### Crystals of space group Fm-3m that contain oxygen: band gap, lattice parameter a and density

Below are calculated band gap, lattice parameter a and density for 11 crystals of space group Fm-3m that contain oxygen. Method: AM05, program: SIESTA 5.4.2.

```
crystal    band gap (eV)  a (Å)  density (g/cm³)
Ba2TaRuO6            0.0   8.07             8.24
Ba2TiNbO6            0.0   8.07             6.46
Ca6SiSnO2            0.0   9.47             3.28
Sr2NiMoO6            0.4   7.84             5.88
Ba2NiMoO6            0.5   8.01             6.78
Ba2ZrTiO6            2.3   8.16             6.23
TiSnPb2O6            2.5   8.04             8.64
Ba2TiSnO6            2.6   8.14             6.62
Sr2TiSnO6            3.1   8.00             5.69
Ca2TiSnO6            3.2   7.91             4.60
Ba2ZrHfO6            3.2   8.35             7.29
```

Ca6SiSnO2 has the largest lattice parameter a in the table at 9.47 Å, and Sr2NiMoO6 the smallest at 7.84 Å. Sorting by lattice parameter a tells little about band gap. The two look unrelated in this set. The series Ca2TiSnO6 7.91 Å, Sr2TiSnO6 8.00 Å, Ba2TiSnO6 8.14 Å swaps one element for the next one down the group, and the lattice parameter a climbs every time. The lattice parameter a hardly differs between Ba2NiMoO6 (8.01 Å) and Sr2TiSnO6 (8.00 Å), yet the band gap does: 0.5 eV against 3.1 eV.

One thing to remember: AM05 tends to underestimate band gaps relative to measurement.